Calculated minimum direct gap and effective electron mass of crystals of space group I-4m2

Listed below are 13 crystals of space group I-4m2 together with their minimum direct gap and effective electron mass, as calculated with PBE in FLEUR. The geometries used here come from an earlier relaxation with PBEsol. Only the mean atomic mass is not a calculated quantity here. It is determined by the chemical formula.

| crystal | minimum direct gap (eV) | electron mass (mₑ) | mean atomic mass (u) |
|---|---|---|---|
| B3PN2 | 1.589 | 0.424 | 15 |
| GaB2P3 | 0.484 | 0.335 | 31 |
| AlGa2N3 | 2.451 | 0.215 | 35 |
| Li2YInO4 | 3.093 | 0.404 | 35 |
| ZrGeO4 | 3.435 | 0.613 | 38 |
| YSc2InN4 | 0.760 | 0.298 | 44 |
| Mg3Se2S | 2.811 | 0.217 | 44 |
| Li2LuInO4 | 2.604 | 0.375 | 46 |
| AlIn2N3 | 0.554 | 0.091 | 50 |
| AlGa2As2P | 1.343 | 0.086 | 58 |
| AlIn2AsP2 | 0.938 | 0.084 | 66 |
| AlGa2SbAs2 | 0.334 | 0.036 | 73 |
| Cd3Se2S | 0.734 | 0.078 | 88 |

Of the crystals in the table, ZrGeO4 has the largest effective electron mass, at 0.613 mₑ, and AlGa2SbAs2 the smallest, at 0.036 mₑ. The mean atomic mass and the effective electron mass broadly run against each other: where the mean atomic mass is higher, the effective electron mass is usually smaller. One exception is Li2LuInO4: its mean atomic mass of 46 u is higher than that of AlGa2N3 (35 u), but its effective electron mass, 0.375 mₑ, is larger than the 0.215 mₑ of AlGa2N3. A useful split is between the 3 crystals that contain oxygen and the others. The mean effective electron mass is 0.464 mₑ for the former and 0.186 mₑ for the latter.

Whether every crystal listed here can be made is not something these calculations can answer, and some are known only on paper.